**Crystals with the spinel structure that contain oxygen: net spin moment per atom, formation energy and band gap**

The table lists the net spin moment per atom, formation energy and band gap of 8 crystals with the spinel structure that contain oxygen, calculated with PBEsol in Quantum ESPRESSO 7.5.

```
crystal  net moment per atom (μB)  formation energy (eV/atom)  band gap (eV)
CaCr2O4                      0.86                     -2.2977          0.852
MgCr2O4                      0.86                     -2.2429          0.775
V2MnO4                       1.22                     -2.0322          0.000
TiNi2O4                      0.57                     -1.6851          0.589
KMo2O4                       0.58                     -1.5141          0.000
Cu2SiO4                      0.29                     -1.3843          0.000
MgNi2O4                      0.29                     -1.3662          0.000
MnFe2O4                      1.00                     -1.3257          0.000
```

The formation energy ranges from -2.2977 eV/atom for CaCr2O4 up to -1.3257 eV/atom for MnFe2O4. A higher formation energy usually goes with a smaller band gap in this set. TiNi2O4 and V2MnO4 go the other way. TiNi2O4 has the higher formation energy, -1.6851 eV/atom against -2.0322 eV/atom, and still its band gap is larger, 0.589 eV against 0.000 eV.

Calculated with PBEsol, band gaps usually fall below measured ones.